The table below lists the elastic constant C11, lattice parameter a and Poisson's ratio of 7 crystals with the rock-salt structure that contain tellurium, all calculated with r2SCAN in the unnamed code.

```
crystal,C11 (GPa),a (Å),Poisson's ratio
ZnTe,100.41,5.73,0.316
MgTe,94.94,5.95,0.223
GeTe,159.94,5.97,0.163
CdTe,90.06,6.08,0.317
LaTe,144.95,6.49,0.324
PbTe,114.14,6.54,0.242
BaTe,72.82,7.06,0.255
```

LaTe has the highest Poisson's ratio in the table, at 0.324, while GeTe has the lowest Poisson's ratio, at 0.163. There is no clear trend linking the elastic constant C11 to the Poisson's ratio in this set.